# Crystals of space group P4/mmm: Fermi velocity and density of states near the Fermi level

The table below lists the Fermi velocity and density of states near the Fermi level of 15 crystals of space group P4/mmm, calculated with rev-vdW-DF2 in CP2K. Before these calculations, the structures had been relaxed with a different method, PBEsol. Mean atomic masses were taken from the formulas, not from the calculations.

| crystal | mean atomic mass (u) | mean Fermi velocity (×10⁵ m/s) | DOS within 0.2 eV of the Fermi level (states/eV per atom) |
|---|---|---|---|
| Ti2ZnPd | 66.88 | 2.75 | 1.04 |
| TaNbRu2 | 119.00 | 4.01 | 0.87 |
| HfCo2Si | 81.11 | 3.03 | 0.68 |
| TiAl2Cu | 41.34 | 3.82 | 0.54 |
| HfNbN2 | 74.85 | 8.78 | 0.42 |
| Al2Pt | 83.01 | 7.96 | 0.42 |
| Al2Rh | 52.29 | 7.27 | 0.41 |
| HfTiN2 | 63.59 | 7.49 | 0.40 |
| HfGeN2 | 69.78 | 7.19 | 0.36 |
| Al2Ru | 51.68 | 8.51 | 0.35 |
| ZnCd2Pt | 121.32 | 9.71 | 0.34 |
| TaNbC2 | 74.47 | 8.68 | 0.33 |
| Al2Ir | 82.06 | 8.94 | 0.31 |
| ZrHfN2 | 74.43 | 10.55 | 0.30 |
| CuAu3 | 163.61 | 10.14 | 0.27 |

The highest density of states near the Fermi level in the table belongs to Ti2ZnPd (1.04 states/eV per atom), the lowest to CuAu3 (0.27 states/eV per atom). In most cases a crystal with a higher density of states near the Fermi level than another has a lower Fermi velocity. HfGeN2 and HfNbN2 break the rule: HfNbN2 has a higher density of states near the Fermi level (0.42 states/eV per atom against 0.36 states/eV per atom) and still a higher Fermi velocity (8.78 ×10⁵ m/s against 7.19 ×10⁵ m/s). Mean density of states near the Fermi level: 0.66 states/eV per atom for the 3 crystals that contain titanium, 0.42 states/eV per atom for all others.